### Films that contain niobium: band gap, electron affinity and ionisation energy

For 6 films that contain niobium, we calculated the band gap, electron affinity and ionisation energy with r2SCAN in the unnamed code, and the results are gathered in the table below.

```
crystal	crystal structure	film	band gap (eV)	electron affinity (eV)	ionisation energy (eV)
NbVO4(110)	I4_1md	4.7 Å	0.86	4.77	5.6
NbGaO4(010)	P2/c	11.1 Å	3.17	4.53	7.7
MgTaNbO6(101)	P-42_1m	8.4 Å	3.26	4.84	8.1
NbVO5(010)	Cm	3.7 Å	2.63	4.51	7.1
LiNbO3(11-20)	R3c	7.8 Å	3.37	4.13	7.5
Ba2YNbO6(110)	Fm-3m	12.0 Å	2.97	2.44	5.4
```

Among these crystals, LiNbO3(11-20) has the largest band gap, at 3.37 eV, and NbVO4(110) the smallest band gap, at 0.86 eV. Crystals with a larger band gap mostly have a higher ionisation energy as well, although this is a tendency rather than a strict rule. Not every pair follows this. Although LiNbO3(11-20) has a larger band gap than NbGaO4(010) (3.37 eV against 3.17 eV), its ionisation energy is lower (7.5 eV against 7.7 eV).